# Calculated maximum gap near the Fermi level, distance to the site's neighbours and change in volume per atom for point defects in crystals that contain titanium

The table lists maximum gap near the Fermi level, distance to the site's neighbours and change in volume per atom for 8 point defects in crystals that contain titanium. All values were calculated at the PBEsol level with the unnamed code.

| crystal | crystal structure | defect | max. gap near the Fermi level (eV) | mean distance to neighbours (Å) | change in volume (%) |
|---|---|---|---|---|---|
| Sr2TiO4 | I4/mmm | Se-doped, cell of 35 atoms | 1.519 | 2.3893 | 6.39 |
| TiSiC2 | P3m1 | N-doped, cell of 48 atoms | 1.105 | 1.9470 | −0.45 |
| Hf2TiO6 | C222 | 25% Ag | 2.186 | 1.9379 | −10.46 |
| TiO2 | Imma | Sb-doped, +3% biaxial strain in the (100) plane, cell of 30 atoms | 2.499 | 1.9947 | 1.46 |
| Ba2ZrTiO6 | Amm2 | Sr-doped, cell of 40 atoms | 2.782 | 2.8748 | −0.57 |
| Sr3Ti2O7 | I4/mmm | Zr-doped, cell of 48 atoms | 1.942 | 2.0405 | 2.00 |
| HfTiN2F2 | Pm | O-doped, cell of 24 atoms | 1.706 | 2.0786 | −0.86 |
| Ti2AlPt2P | R3m | Au-doped, cell of 24 atoms | 0.665 | 2.6149 | 1.15 |

No clear dependence of change in volume per atom on maximum gap near the Fermi level is apparent in these data. Change in volume per atom ranges from −10.46 % for Hf2TiO6 with 25% Ag to 6.39 % for Se-doped Sr2TiO4.